Calculations with MEAM in LAMMPS gave the mean nearest-neighbour distance, transverse speed of sound and density for 9 crystals of two elements, which are tabulated below. The column for mean atomic mass followed from the composition alone and did not depend on the calculations.

```
crystal             mean nearest-neighbour distance (Å)  mean atomic mass (u)  transverse speed of sound (km/s)  density (g/cm³)
FePd (WC type)                                   2.6686                  81.1                             2.125             9.87
CoNi3 (Cu3Au type)                               2.4954                  58.8                             3.268             8.88
Co7Ni (Fm-3m)                                    2.4982                  58.9                             3.234             8.87
CoCu5 (P2/m)                                     2.5401                  62.8                             2.500             8.86
CoCu2 (C2/m)                                     2.5157                  62.0                             2.603             8.80
Co2Cu (C2/m)                                     2.5009                  60.5                             2.820             8.75
Fe3Ni (Fm-3m)                                    2.4743                  56.6                             2.866             8.05
MnFe3 (P2/m)                                     2.4775                  55.6                             3.207             7.79
MnFe2 (CdI2 type)                                2.4816                  55.5                             3.159             7.74
```

Crystals with a higher transverse speed of sound mostly showed a lower mean atomic mass. Against this tendency, the transverse speed of sound of CoNi3 (3.268 km/s) exceeded that of MnFe2 (3.159 km/s), while the mean atomic mass of CoNi3, at 58.8 u, was higher than that of MnFe2, at 55.5 u. Among these crystals, the transverse speed of sound was highest for CoNi3, with 3.268 km/s, and lowest for FePd, with 2.125 km/s.